Calculated gap between filled and empty levels, change in volume per atom, distance to the site's neighbours and maximum atomic spin moment of point defects in crystals that contain nitrogen

Using GPAW at the PBE level, we obtain the gap between filled and empty levels, change in volume per atom, distance to the site's neighbours and maximum atomic spin moment for 6 point defects in crystals that contain nitrogen. The table below summarizes them.

```
crystal   crystal structure                      defect  gap between filled and empty levels (eV)  change in volume (%)  mean distance to neighbours (Å)  max. spin moment of an atom (μB)
Ge3N4                 I-43d                     6.25% C                                      0.82                   1.0                             1.93                             0.237
MnSiN2               Pna2_1  Bi-doped, cell of 32 atoms                                      0.24                   4.5                             2.25                             3.948
Si3Ge3N8                 Pm  Bi-doped, cell of 28 atoms                                      0.04                   4.2                             2.12                             0.136
Ge2N2O               Cmc2_1                     16.7% H                                      0.02                   1.6                             1.77                             0.116
Ge2SiN4               I-42d  Bi-doped, cell of 28 atoms                                      0.00                   4.7                             2.19                             0.117
SiGeN2O                  Cm   F-doped, cell of 30 atoms                                      0.00                   1.6                             1.99                             0.099
```

As a rule, though not without exception, the crystals with the larger gap between filled and empty levels also show the larger maximum atomic spin moment. Compare Ge3N4 with 6.25% C with Bi-doped MnSiN2. The gap between filled and empty levels of Ge3N4 with 6.25% C is larger (0.82 eV against 0.24 eV), while its maximum atomic spin moment is smaller (0.237 μB against 3.948 μB).